## Table of formation energy, band gap and density for crystals of space group I-4

Here I have collected formation energy, band gap and density for 14 crystals of space group I-4. All values were calculated with r2SCAN, using GPAW 26.7.0.

| crystal | formation energy (eV/atom) | band gap (eV) | density (g/cm³) |
|---|---|---|---|
| ZnAl2Te4 | −0.58 | 2.14 | 4.83 |
| Al2CuAgTe4 | −0.43 | 1.57 | 5.27 |
| ZnGaInTe4 | −0.49 | 1.43 | 5.60 |
| Be2SiGeP4 | −0.40 | 1.10 | 2.93 |
| Zn2SiSnAs4 | −0.27 | 1.00 | 5.15 |
| Si4Ge5Sn | 0.04 | 0.78 | 4.35 |
| Ga2CuAgSe4 | −0.55 | 0.55 | 5.55 |
| ZnAg2GeTe4 | −0.23 | 0.41 | 5.91 |
| CaCu2GeTe4 | −0.42 | 0.23 | 5.07 |
| MgHgPb2As4 | −0.11 | 0.00 | 6.57 |
| ZnCu2PbS4 | −0.50 | 0.00 | 5.30 |
| Ge5SnPb4 | 0.17 | 0.00 | 7.01 |
| Cu2HgSnSe4 | −0.34 | 0.00 | 6.38 |
| ZnHg4Te4Se | −0.30 | 0.00 | 7.38 |

Broadly, a larger band gap comes with a lower density in this table, although the pattern is not strict. Compare ZnGaInTe4 and CaCu2GeTe4: band gap 1.43 eV and 0.23 eV, density 5.60 g/cm³ and 5.07 g/cm³. Here the crystal with the larger band gap has the higher density, against the trend. Comparing Al2CuAgTe4 with Si4Ge5Sn gives one more exception. The density of Al2CuAgTe4 is higher than that of Si4Ge5Sn (5.27 g/cm³ and 4.35 g/cm³), even though Al2CuAgTe4 has the larger band gap (1.57 eV and 0.78 eV). Of all entries, ZnHg4Te4Se shows the highest density (7.38 g/cm³) and Be2SiGeP4 the lowest (2.93 g/cm³).